**Results for crystals of space group Cmmm: transverse speed of sound and shear modulus**

The table below gives the transverse speed of sound and shear modulus of 11 crystals of space group Cmmm, as calculated with PET-OMAD-S in UPET.

```
crystal,transverse speed of sound (km/s),shear modulus (GPa)
Hf3NbN4,3.46,152.42
HfNb7N8,3.85,136.33
WMoO4,3.84,128.90
Y2ScAlN4,4.74,115.23
CrW2O9,4.45,108.53
W2MoO9,4.39,108.10
AlW,2.71,85.35
ScHfNi4Si4,3.00,63.84
W2MoS9,3.02,35.12
W2MoSe9,2.18,24.60
ZrTa,1.23,17.81
```

Of all crystals listed, Y2ScAlN4 has the highest transverse speed of sound, at 4.74 km/s, and ZrTa the lowest, at 1.23 km/s. A tendency can be seen for the shear modulus to be higher where the transverse speed of sound is higher. This does not hold for CrW2O9 and Hf3NbN4. The transverse speed of sound of CrW2O9 is higher (4.45 km/s against 3.46 km/s), but its shear modulus is lower, at 108.53 GPa against 152.42 GPa.